Computed ionisation energy and electron affinity for films with (11-20) faces

Below are ionisation energy and electron affinity for 15 films with (11-20) faces. All numbers come from our own HSE06 calculations in VASP. We take structures that were relaxed beforehand with PBEsol, not with the method of these calculations.

```
crystal          crystal structure                    film  ionisation energy (eV)  electron affinity (eV)
NaS(11-20)                P6_3/mmc                   4.5 Å                   4.360                   1.460
KGdS2(11-20)                  R-3m                   4.0 Å                   5.718                   1.937
ScGaN2(11-20)                 P3m1                   5.0 Å                   5.072                   2.460
Mg2TeS(11-20)                 P3m1                  10.7 Å                   6.186                   2.930
ZnBeS2(11-20)                  R3m                   9.0 Å                   6.867                   3.167
SiGeSn2(11-20)                 R3m         8.6 Å, H-capped                   4.875                   3.311
Al2BiAs(11-20)                P3m1                   4.2 Å                   5.553                   3.388
CuCl(11-20)               wurtzite                   7.4 Å                   6.524                   3.500
GaInAs2(11-20)                 R3m                   8.3 Å                   5.312                   3.596
CdHgTeS(11-20)                   –  8 Å, Te at the surface                   5.950                   3.698
TiSiC2(11-20)                  R3m                   4.8 Å                   4.558                   3.709
AlGa2As3(11-20)               P3m1                   8.0 Å                   5.543                   3.864
GaTlAsP(11-20)                 R3m                   8.3 Å                   5.355                   3.890
GeSnTeS(11-20)                 R3m                   6.2 Å                   4.663                   3.997
GaAlAs2(11-20)                P3m1                   6.0 Å                   5.811                   4.332
```

The electron affinity does not follow the ionisation energy in any clear way here. KGdS2(11-20) and GaAlAs2(11-20) have nearly the same ionisation energy (5.718 eV and 5.811 eV), but their electron affinity differs clearly: 1.937 eV against 4.332 eV. For the ionisation energy, ZnBeS2(11-20) leads the table with 6.867 eV, and NaS(11-20) comes last with 4.360 eV.